Grüneisen parameter, transverse speed of sound, elastic constant C44 and elastic constant C13 of crystals of space group R-3c

The table below lists Grüneisen parameter, transverse speed of sound, elastic constant C44 and elastic constant C13 for 15 crystals of space group R-3c, calculated with PET-OMAD-S in UPET.

<table>
<tr><th>crystal</th><th>Grüneisen parameter at 300 K</th><th>transverse speed of sound (km/s)</th><th>C44 (GPa)</th><th>C13 (GPa)</th></tr>
<tr><td>Rh2O3</td><td>1.28</td><td>3.54</td><td>146.89</td><td>200.13</td></tr>
<tr><td>Ga2O3</td><td>1.44</td><td>3.80</td><td>78.08</td><td>127.84</td></tr>
<tr><td>GaBO3</td><td>1.29</td><td>4.59</td><td>74.69</td><td>95.45</td></tr>
<tr><td>InBO3</td><td>0.80</td><td>3.67</td><td>67.19</td><td>105.59</td></tr>
<tr><td>AlF3</td><td>0.74</td><td>4.31</td><td>65.57</td><td>26.28</td></tr>
<tr><td>MgCO3</td><td>1.13</td><td>4.91</td><td>57.26</td><td>51.32</td></tr>
<tr><td>Ti2O3</td><td>1.34</td><td>3.37</td><td>55.10</td><td>184.81</td></tr>
<tr><td>Al2S3</td><td>1.23</td><td>4.27</td><td>49.22</td><td>59.05</td></tr>
<tr><td>CdCO3</td><td>1.21</td><td>2.67</td><td>35.90</td><td>75.85</td></tr>
<tr><td>LuBO3</td><td>1.35</td><td>2.15</td><td>26.22</td><td>88.26</td></tr>
<tr><td>LiNO3</td><td>1.68</td><td>3.62</td><td>21.97</td><td>13.31</td></tr>
<tr><td>In2S3</td><td>1.30</td><td>2.22</td><td>19.92</td><td>52.38</td></tr>
<tr><td>Ga2S3</td><td>1.45</td><td>2.57</td><td>18.14</td><td>54.27</td></tr>
<tr><td>NaNO3</td><td>1.85</td><td>2.60</td><td>16.40</td><td>17.33</td></tr>
<tr><td>Ga2Se3</td><td>1.56</td><td>1.66</td><td>8.09</td><td>44.73</td></tr>
</table>

- The table shows a tendency for elastic constant C44 to be higher where transverse speed of sound is higher.
- MgCO3 and Rh2O3 run against this tendency. MgCO3 has the higher transverse speed of sound, 4.91 km/s against 3.54 km/s, yet its elastic constant C44 is lower: 57.26 GPa against 146.89 GPa.
- Another exception: NaNO3 has a higher transverse speed of sound than LuBO3 (2.60 km/s versus 2.15 km/s), while its elastic constant C44 is lower (16.40 GPa versus 26.22 GPa).
- Of all entries, MgCO3 shows the highest transverse speed of sound and Ga2Se3 the lowest: 4.91 km/s against 1.66 km/s.